**A table of density of states near the Fermi level and net spin moment per atom for films with (001) faces**

For 7 films with (001) faces the table gives density of states near the Fermi level and net spin moment per atom, each value calculated at the revPBE level with SIESTA 5.4.2. Before any of this, the structures had been relaxed with a different method, PBE.

| crystal | crystal structure | film | DOS within 0.2 eV of the Fermi level (states/eV per atom) | net moment per atom (μB) |
|---|---|---|---|---|
| Co(001) | fcc | 5.3 Å | 1.486 | 1.805 |
| Fe4Ni(001) | I4/mmm | 21.3 Å | 0.941 | 2.305 |
| Mn3CrB4(001) | – | 8 Å, Cr at the surface | 0.667 | 0.653 |
| Mn2AlSb(001) | P2_1 | 9.9 Å | 0.655 | 1.403 |
| TiVSi4(001) | P2/c | 6.1 Å | 0.613 | 0.152 |
| TaVWSi6(001) | – | 13 Å, V at the surface | 0.554 | 0.116 |
| VO2(001) | C2/m | 6.2 Å | 0.332 | 0.333 |

The net spin moment per atom and the density of states near the Fermi level go the same way on the whole, in that the larger the one, the higher the other, as a rule rather than without fail. Compare Fe4Ni(001) with Co(001). The net spin moment per atom is larger for Fe4Ni(001) (2.305 μB against 1.805 μB), but the density of states near the Fermi level of Fe4Ni(001) is lower (0.941 states/eV per atom against 1.486 states/eV per atom). Of all the crystals here, the net spin moment per atom is largest for Fe4Ni(001) (2.305 μB) and smallest for TaVWSi6(001) (0.116 μB).